For 9 point defects in crystals that contain zinc, the defect formation energy, maximum shift of a host atom and outward shift of the neighbours were calculated with MACE-MPA-0, using MACE, and are collected in the following table.

| crystal | crystal structure | defect | defect formation energy (eV) | max. shift of a host atom (Å) | mean outward shift of neighbours (Å) |
|---|---|---|---|---|---|
| Zn8Cu5 | I-43m | Cu-on-Zn antisite (11-fold site), cell of 26 atoms | 0.291 | 0.066 | -0.02 |
| VZn3 | Cu3Au type | Zn-on-V antisite, cell of 32 atoms | 0.668 | 0.014 | 0.01 |
| ZnGa4CdO8 | F-43m | Zn-on-Ga antisite, cell of 28 atoms | 2.345 | 0.127 | 0.08 |
| MgZn4Te5 | R3m | Te vacancy (site 3 of 5), cell of 29 atoms | 3.237 | 0.475 | -0.22 |
| ZnS | wurtzite | Zn vacancy, cell of 35 atoms | 3.408 | 0.082 | -0.06 |
| Zn3In2O6 | R3m | O vacancy (site 6 of 6), cell of 32 atoms | 4.182 | 0.365 | 0.16 |
| HfZn2SnO6 | R3 | O vacancy (3-fold site), cell of 39 atoms | 4.697 | 0.881 | -0.17 |
| MgZnGe2O6 | R3 | O vacancy (4-fold site), cell of 39 atoms | 4.804 | 0.214 | 0.07 |
| Mg2ZnO3 | P2_1/m | O vacancy (next to 3 Mg and 3 Zn), cell of 23 atoms | 5.475 | 0.394 | -0.06 |

The highest defect formation energy in the table is found for the O vacancy in Mg2ZnO3 (5.475 eV), and the lowest for the Cu-on-Zn antisite in Zn8Cu5 (0.291 eV). A tendency can be seen for the maximum shift of a host atom to be larger where the defect formation energy is higher. An exception is seen with the O vacancy in MgZnGe2O6 and the Te vacancy in MgZn4Te5: the O vacancy in MgZnGe2O6 has the higher defect formation energy (4.804 eV against 3.237 eV), yet its maximum shift of a host atom (0.214 Å) is smaller than that of the Te vacancy in MgZn4Te5 (0.475 Å). Likewise, the O vacancy in Mg2ZnO3 does not follow the tendency when set beside the O vacancy in HfZn2SnO6. At 5.475 eV, its defect formation energy is higher than the 4.697 eV of the O vacancy in HfZn2SnO6, while its maximum shift of a host atom (0.394 Å) is smaller than that of the O vacancy in HfZn2SnO6 (0.881 Å). Averaged over the 5 crystals that contain oxygen, the defect formation energy comes to 4.301 eV. The other crystals give a mean of 1.901 eV. Neutral defects were assumed throughout, with energies referred to exchange of atoms with the pure elements.